**Band gaps across crystals of space group Pmn2_1 that contain bismuth**

Calculations with PBE in Quantum ESPRESSO supplied the band gaps shown for the 6 crystals of space group Pmn2_1 that contain bismuth in this table. Before these calculations, each structure was relaxed with PBEsol. The column of mean atomic masses is derived from the formulas and is independent of the calculations.

| crystal | mean atomic mass (u) | band gap (eV) |
|---|---|---|
| Cu2BiSbS4 | 73.3 | 0.57 |
| FeBiBr | 114.9 | 0.00 |
| NbBiO4 | 61.0 | 2.17 |
| InNi2Bi | 110.3 | 0.00 |
| TaBiO4 | 75.7 | 2.40 |
| FeBiI | 130.6 | 0.00 |

As a rule, though with exceptions, a crystal whose band gap is larger has a lower mean atomic mass. Not every pair follows it, however. For TaBiO4 the band gap is 2.40 eV and for Cu2BiSbS4 it is 0.57 eV, so TaBiO4 has the larger band gap, but its mean atomic mass of 75.7 u is higher than the 73.3 u found for Cu2BiSbS4.